Calculations with CHGNet 0.3.0 in the chgnet package have now been completed for 15 films that contain palladium, and the table presents the resulting mean nearest-neighbour distance and surface energy.

```
crystal          crystal structure    film  mean nearest-neighbour distance (Å)  surface energy (J/m²)
FePd3(111)              Cu3Au type   8.8 Å                                 2.61                   0.85
CoPdO2(10-10)                 R-3m   5.0 Å                                 1.88                   0.74
NiPdSi(10-10)                P-62m   5.3 Å                                 2.32                   1.09
CoPd(11-20)                   R-3m   6.7 Å                                 2.50                   1.28
PdGe(010)                     Pnma   3.6 Å                                 2.47                   0.87
PdTe2(10-10)             CdI2 type  17.6 Å                                 2.71                   0.16
Pd3Sn(111)              Cu3Au type  13.8 Å                                 2.81                   0.64
AuPd(11-20)                   R-3m   8.6 Å                                 2.77                   0.81
Sr2PdO3(010)                  Immm   4.0 Å                                 2.17                   0.59
VPd3(100)                   I4/mmm   7.6 Å                                 2.60                   1.02
Co2PdSi6(10-10)              P-3m1   9.8 Å                                 2.29                   1.09
Hf2Pd(100)                  I4/mmm   4.9 Å                                 2.79                   1.60
FePd(110)                   P4/mmm   9.4 Å                                 2.58                   0.89
Pd4S(100)                  P-42_1c  10.4 Å                                 2.32                   0.67
Ni3Pd(111)              Cu3Au type   8.4 Å                                 2.51                   1.39
```

The data do not show any evident connection between the surface energy and the mean nearest-neighbour distance. At the upper end of the range, Hf2Pd(100) reaches a surface energy of 1.60 J/m². At the lower end stands PdTe2(10-10), with 0.16 J/m².